For 9 point defects in crystals that contain copper, the outward shift of the neighbours, density of states near the Fermi level, maximum shift of a host atom and defect formation energy were calculated with PBEsol. The calculations were run in VASP, and the results are collected in the table.

| crystal | crystal structure | defect | mean outward shift of neighbours (Å) | DOS within 0.4 eV of the Fermi level (states/eV per atom) | max. shift of a host atom (Å) | defect formation energy (eV) |
|---|---|---|---|---|---|---|
| Cu2Pt | I4/mmm | Pt vacancy, cell of 26 atoms | -0.1 | 0.49 | 0.2 | 1.8 |
| Ti2CuW2 | Cm | W vacancy (site 2 of 2), cell of 24 atoms | 0.0 | 1.05 | 0.2 | 2.1 |
| LaCu4Pd | R3m | Cu vacancy (11-fold site), cell of 23 atoms | 0.0 | 0.42 | 0.2 | 0.9 |
| ScZrCu2 | P4/mmm | Zr vacancy, cell of 31 atoms | 0.0 | 0.97 | 0.2 | 2.0 |
| Ca2Cu6P5 | I4/mmm | P vacancy (site 3 of 3), cell of 25 atoms | -0.1 | 0.24 | 0.1 | 1.7 |
| Al2Cu | Pmmm | Al vacancy (next to 10 Al and 2 Cu), cell of 35 atoms | -0.1 | 0.33 | 0.1 | 0.6 |
| Cu3Pd | P4/mmm | Pd-on-Cu antisite (site 2 of 2), −2% biaxial strain in the (001) plane, cell of 32 atoms | 0.0 | 0.37 | 0.1 | 0.2 |
| Cu3Ag | Cu3Au type | Ag-on-Cu antisite, cell of 32 atoms | 0.1 | 0.30 | 0.1 | 0.3 |
| NiCuSi | half-Heusler | Si vacancy, cell of 23 atoms | 0.0 | 0.54 | 0.0 | 3.2 |

For the Si vacancy in NiCuSi, a defect formation energy of 3.2 eV is calculated, which is the highest in the table. The lowest defect formation energy is that of the Pd-on-Cu antisite in Cu3Pd, 0.2 eV. A tendency can be seen for the defect formation energy to be higher in crystals whose density of states near the Fermi level is higher. This does not hold for every pair. The Pd-on-Cu antisite in Cu3Pd has a higher density of states near the Fermi level than the P vacancy in Ca2Cu6P5 (0.37 states/eV per atom against 0.24 states/eV per atom), but a lower defect formation energy (0.2 eV against 1.7 eV). In the defect energies, the defects are neutral and the atoms are exchanged with the pure elements.